Computed minimum optical phonon frequency, maximum zone-centre phonon frequency without LO shift and density for a set of crystals that contain germanium

The table below collects the minimum optical phonon frequency, maximum zone-centre phonon frequency without LO shift and density for 17 crystals that contain germanium. Every value comes from a PBE+D3 calculation carried out in CP2K.

| crystal | min. optical phonon at Γ (cm⁻¹) | max. phonon at Γ, no LO shift (cm⁻¹) | density (g/cm³) |
|---|---|---|---|
| CaGaGeH (P3m1) | 139 | 1204.8 | 4.340 |
| BaGaGeH (P3m1) | 96 | 1104.3 | 5.376 |
| GeSiC2 (R3m) | 172 | 904.4 | 4.398 |
| Ge2CO2 (I-4m2) | 168 | 764.7 | 5.080 |
| GeSnO4 (Cmmm) | 79 | 738.7 | 6.320 |
| ZnGeN2 (P3m1) | 116 | 727.9 | 5.772 |
| GePbCS (P3m1) | 31 | 650.9 | 6.455 |
| GePbC2 (P-4m2) | 140 | 618.4 | 8.393 |
| Si2Ge3C (Imm2) | 80 | 539.3 | 4.362 |
| GeSn3C2 (Imm2) | 61 | 534.1 | 6.198 |
| SiGeAs2Cl2 (C2) | -27 | 491.3 | 2.916 |
| SiGe (R-3m) | 78 | 465.8 | 3.821 |
| GePb3C2 (Imm2) | 44 | 456.5 | 8.672 |
| SiGe9 (I-4m2) | 61 | 375.7 | 4.826 |
| SiGeSn2 (R3m) | 47 | 325.0 | 4.858 |
| Ge9Sn (Imm2) | 53 | 266.9 | 5.120 |
| Al2GePbI2 (P3m1) | 38 | 256.8 | 5.568 |

As a rule, though not without exceptions, the crystals whose minimum optical phonon frequency is higher are also those whose maximum zone-centre phonon frequency without LO shift is higher. One departure from this trend is SiGe9: its minimum optical phonon frequency of 61 cm⁻¹ is higher than that of GePbCS (31 cm⁻¹), yet its maximum zone-centre phonon frequency without LO shift, 375.7 cm⁻¹, is lower than the 650.9 cm⁻¹ of GePbCS. With minimum optical phonon frequencies of 139 cm⁻¹ and 140 cm⁻¹, CaGaGeH and GePbC2 are almost alike in this respect, yet their maximum zone-centre phonon frequencies without LO shift differ clearly, at 1204.8 cm⁻¹ and 618.4 cm⁻¹. Among the crystals listed, the highest minimum optical phonon frequency belongs to GeSiC2 (172 cm⁻¹) and the lowest minimum optical phonon frequency to SiGeAs2Cl2 (-27 cm⁻¹). Wherever a phonon table contains a negative frequency, that value denotes an imaginary mode, and the structure in question is therefore not stable as given.